**Comparing maximum zone-centre phonon frequency without LO shift, minimum optical phonon frequency and volume per atom across crystals that contain aluminium**

For this part of the report we calculated the maximum zone-centre phonon frequency without LO shift, minimum optical phonon frequency and volume per atom of 17 crystals that contain aluminium using PBE in the unnamed code, and the results are collected in the table.

```
crystal,structure,"max. phonon at Γ, no LO shift (cm⁻¹)",min. optical phonon at Γ (cm⁻¹),volume per atom (Å³)
AlGa2Sb3,P3m1,312.4,29,30.055
Al2GaSb2As,P3m1,340.0,44,27.793
AlInAs2,R3m,337.9,55,26.379
AlInAsP,Pm,394.5,56,24.809
Al2InAs2P,Imm2,413.6,76,24.347
Al2S3,Cc,489.8,78,22.510
Al5As3P2,R3m,436.7,55,22.413
Al3GaSe6,R3,322.3,79,21.334
Cs3AlF6,Fm-3m,516.6,-41,20.912
AlW2,P4_2/mnm,457.4,50,15.406
Al3Ga3Ni2Pt2,Pm,361.0,72,15.345
TaAlWC,R3m,692.7,121,14.248
AlRu,WC type,376.6,226,14.119
Al4Ni3Pt,Pm,375.4,102,13.050
Ca4TaNbAl2O12,I4/mmm,984.9,-215,11.831
NbAlO4,Pnc2,843.9,141,10.366
AlN,NiAs type,776.2,183,8.621
```

Crystals with a higher maximum zone-centre phonon frequency without LO shift mostly have a smaller volume per atom. Al2S3 and Al4Ni3Pt depart from this pattern. The maximum zone-centre phonon frequency without LO shift is higher for Al2S3 (489.8 cm⁻¹) than for Al4Ni3Pt (375.4 cm⁻¹), yet the volume per atom of Al2S3, at 22.510 Å³, is larger than the 13.050 Å³ found for Al4Ni3Pt. On average, the volume per atom is 25.148 Å³ for the 5 crystals that contain arsenic and 16.483 Å³ for the rest.

A quick word on reading the phonon table: any negative value is really an imaginary frequency, so the structure would not stay stable in this form.